## Exercise: comparing longitudinal speed of sound and lattice parameter c across crystals of space group P31m

The following table collects the longitudinal speed of sound and lattice parameter c for 7 crystals of space group P31m. Every entry comes from a calculation with PET-OMAD-S+D3(BJ) in UPET 0.3.1. Keep in mind that some of these crystals exist only on paper, and calculations of this kind cannot tell us whether all of them can be made.

| crystal | longitudinal speed of sound (km/s) | c (Å) |
|---|---|---|
| In6Sb2As3P | 3.8 | 7.11 |
| In6Sb2AsP3 | 4.0 | 7.06 |
| Ge5SnC6 | 7.5 | 5.35 |
| GeSn5C6 | 6.1 | 5.69 |
| Zn3Cd2HgTe3Se3 | 3.4 | 7.08 |
| In6SbAs3P2 | 4.1 | 6.99 |
| Si5PbC6 | 8.8 | 5.18 |

In most rows, the lattice parameter c is smaller when the longitudinal speed of sound is higher. This is a tendency rather than a strict rule. An exception appears with In6Sb2As3P and Zn3Cd2HgTe3Se3. Although In6Sb2As3P has the higher longitudinal speed of sound (3.8 km/s against 3.4 km/s), its lattice parameter c of 7.11 Å is larger than the 7.08 Å of Zn3Cd2HgTe3Se3. Reading down the longitudinal speed of sound column, Si5PbC6 has the highest value at 8.8 km/s, and Zn3Cd2HgTe3Se3 has the lowest at 3.4 km/s. If we pick out the 3 crystals that contain carbon, their mean longitudinal speed of sound is 7.5 km/s, compared with 3.8 km/s for the remaining ones.